Crystals that contain zirconium and their mean nearest-neighbour distance, minimum optical phonon frequency and minimum direct gap

Table entries give the mean nearest-neighbour distance, minimum optical phonon frequency and minimum direct gap for 9 crystals that contain zirconium. These values come from GFN1-xTB calculations carried out in tblite 0.8.0. The mean atomic mass is not a calculated result. It follows directly from the chemical formula.

```
crystal           mean nearest-neighbour distance (Å)  mean atomic mass (u)  min. optical phonon at Γ (cm⁻¹)  minimum direct gap (eV)
ZrSi5C6 (P31m)                                 1.9469                    25                            148.7                     1.35
ZrSi3C4 (P3m1)                                 1.9633                    28                             64.0                     1.10
ZrSi4GeN8 (R3m)                                1.8918                    28                            157.2                     1.58
ZrSi3C4 (Amm2)                                 1.9569                    28                            115.4                     1.31
ZrSi5N8 (F-43m)                                1.8916                    25                            175.5                     2.09
ZrSi3Ge3C (P3m1)                               2.2725                    51                             34.6                     1.03
ZrTi3S8 (C222)                                 2.3644                    41                            -39.0                     0.43
ZrSi4GeN8 (Pm)                                 1.7751                    28                             74.9                     1.85
ZrSi5N8 (R-3m)                                 1.8622                    25                            154.5                     1.29
```

A higher minimum optical phonon frequency usually goes together with a lower mean atomic mass in this table. The tendency does not hold for ZrSi4GeN8 (R3m) and ZrSi5C6. Of the two, ZrSi4GeN8 (R3m) has the higher minimum optical phonon frequency, at 157.2 cm⁻¹ compared with 148.7 cm⁻¹. Its mean atomic mass, however, is higher: 28 u compared with 25 u. Averaged over the 4 crystals that contain nitrogen, the minimum optical phonon frequency is 140.5 cm⁻¹. The remaining crystals average 64.7 cm⁻¹.

Imaginary phonon frequencies appear in the table with a minus sign. A structure with such a mode is not stable in its present form. Such calculations do not establish that the crystals can be made. Some of them have been described only on paper.